We calculated the band gap and cohesive energy of 12 crystals of two elements. The method was r2SCAN, and the program was the unnamed code. The column for mean atomic mass needs no calculation. The formula of each crystal determines it.

```
crystal  structure  mean atomic mass (u)  band gap (eV)  cohesive energy (eV/atom)
Ta2O5         Cmmm                 63.13            2.7                       7.38
Hf2Si       I4/mcm                128.35            0.0                       6.58
Ta2H          C222                120.97            0.0                       6.27
Mo2N      I4_1/amd                 68.64            0.0                       5.67
BaF2          Pnma                 58.44            7.8                       5.43
WSe2         P-6m2                113.93            1.5                       4.95
Ti3Al     P6_3/mmc                 42.65            0.0                       4.71
ScAu     CsCl type                120.96            0.0                       4.58
ZnS         P6_3mc                 48.72            2.7                       3.19
PbTe          Pnma                167.40            1.1                       3.01
CdS          Fm-3m                 72.23            0.8                       2.74
BiTe          R-3m                168.29            0.0                       2.33
```

The cohesive energy of Ta2O5 is the highest in this set, at 7.38 eV/atom. At the other end, BiTe has a cohesive energy of 2.33 eV/atom. The data give no sign of a systematic connection between cohesive energy and mean atomic mass.